# A table of crystals of three elements with their maximum zone-centre phonon frequency without LO shift, minimum direct gap and volume per atom

The table below listed the maximum zone-centre phonon frequency without LO shift, minimum direct gap and volume per atom of 13 crystals of three elements, all calculated with revPBE in SIESTA.

```
crystal	structure	max. phonon at Γ, no LO shift (cm⁻¹)	minimum direct gap (eV)	volume per atom (Å³)
YNiBi	half-Heusler	179	0.5	23.0
NaBiS2	R-3m	242	1.7	25.6
CaPbO2	Pmma	274	1.1	17.0
NaRhO2	Fd-3m	499	1.3	11.4
ScInN2	P-4m2	561	1.8	15.7
BaTiO3	Amm2	575	3.1	13.9
TaNbN2	Imm2	575	0.6	11.1
InAlN2	P-4m2	607	1.1	13.4
HgAs2O6	P-31m	667	1.1	12.4
YAlN2	P3m1	689	2.3	14.7
ZrSiO4	Cmmm	808	1.3	10.7
TaGaC2	P6_3mc	819	1.1	14.1
TiSiO4	Cmmm	821	1.0	9.5
```

As a rule, though not without exceptions, the crystals with the higher maximum zone-centre phonon frequency without LO shift were those with the smaller volume per atom. One exception was YAlN2. Its maximum zone-centre phonon frequency without LO shift of 689 cm⁻¹ was higher than the 499 cm⁻¹ of NaRhO2, but its volume per atom of 14.7 Å³ was larger than the 11.4 Å³ of NaRhO2. At one end of the range stood TiSiO4, with a maximum zone-centre phonon frequency without LO shift of 821 cm⁻¹, the highest maximum zone-centre phonon frequency without LO shift in the table. At the other end stood YNiBi, with 179 cm⁻¹.